This data set lists the maximum atomic spin moment and maximum gap near the Fermi level of 9 point defects in crystals that contain lithium, all calculated with PBEsol in SIESTA 5.4.2. Structural relaxation was done in a separate, earlier step with PBE, and the values here were computed on the resulting structures.

| crystal | crystal structure | defect | max. spin moment of an atom (μB) | max. gap near the Fermi level (eV) |
|---|---|---|---|---|
| Li2ZrO3 | C2/c | Pb-doped, cell of 36 atoms | 0.3 | 2.8 |
| Li2TaNbO6 | R3 | Li vacancy (site 2 of 2), cell of 39 atoms | 0.1 | 3.3 |
| Li2V3MnO8 | R3m | Li vacancy (6-fold site), cell of 27 atoms | 4.2 | 0.2 |
| Li4SiO4 | P-1 | Li vacancy (site 1 of 4), cell of 53 atoms | 0.2 | 4.7 |
| LiMgH3 | R3c | Li-on-Mg antisite, cell of 70 atoms | 0.1 | 3.7 |
| LiBiF6 | R-3 | Sn-doped, cell of 32 atoms | 0.1 | 3.0 |
| LiCdPO4 | C2 | Tl-doped, +1.6% biaxial strain in the (110) plane, cell of 35 atoms | 0.3 | 2.0 |
| Li2ZrMoO6 | R3 | Mo-on-Zr antisite, cell of 40 atoms | 0.6 | 2.1 |
| Li16Nb2N8O | R-3 | Li vacancy (next to 5 Li, 3 N and 1 O), cell of 26 atoms | 0.2 | 3.3 |

The maximum gap near the Fermi level ranges from 0.2 eV for the Li vacancy in Li2V3MnO8 up to 4.7 eV for the Li vacancy in Li4SiO4. Looking at the maximum atomic spin moment and the maximum gap near the Fermi level side by side, one tends to fall as the other rises: a larger maximum atomic spin moment mostly comes with a smaller maximum gap near the Fermi level. Set against the Li vacancy in Li2TaNbO6, the Li vacancy in Li4SiO4 breaks the pattern: with 0.2 μB its maximum atomic spin moment is larger than the 0.1 μB of the Li vacancy in Li2TaNbO6, but with 4.7 eV its maximum gap near the Fermi level is larger than the 3.3 eV of the Li vacancy in Li2TaNbO6.